This table covers 7 point defects in crystals that contain chlorine. For each crystal it gives the maximum gap near the Fermi level and maximum atomic spin moment. The values come from calculations with PBE+D3(BJ) in VASP. Structure relaxation was done separately, with PBEsol.

| crystal | crystal structure | defect | max. gap near the Fermi level (eV) | max. spin moment of an atom (μB) |
|---|---|---|---|---|
| K4NaCl5 | C2/m | K vacancy (site 2 of 2), cell of 29 atoms | 5.264 | 0.10 |
| LiCl | R-3m | 12.5% S, +1% biaxial strain in the (111) plane | 5.028 | 0.46 |
| CsCl | rock salt | Cl interstitial, cell of 33 atoms | 4.570 | 0.32 |
| Cs6BrCl5 | Cmmm | Cl vacancy (site 2 of 3), cell of 23 atoms | 3.720 | 0.01 |
| Cs2BrCl | P4/mmm | Te-doped, +1.2% biaxial strain in the (001) plane, cell of 32 atoms | 3.451 | 0.41 |
| Rb4HCl3 | P4/mmm | Se-doped, cell of 32 atoms | 3.337 | 0.31 |
| Cs4IClF2 | P4/m | Te-doped, cell of 32 atoms | 2.762 | 0.42 |

In this table the maximum atomic spin moment and the maximum gap near the Fermi level show no clear relation.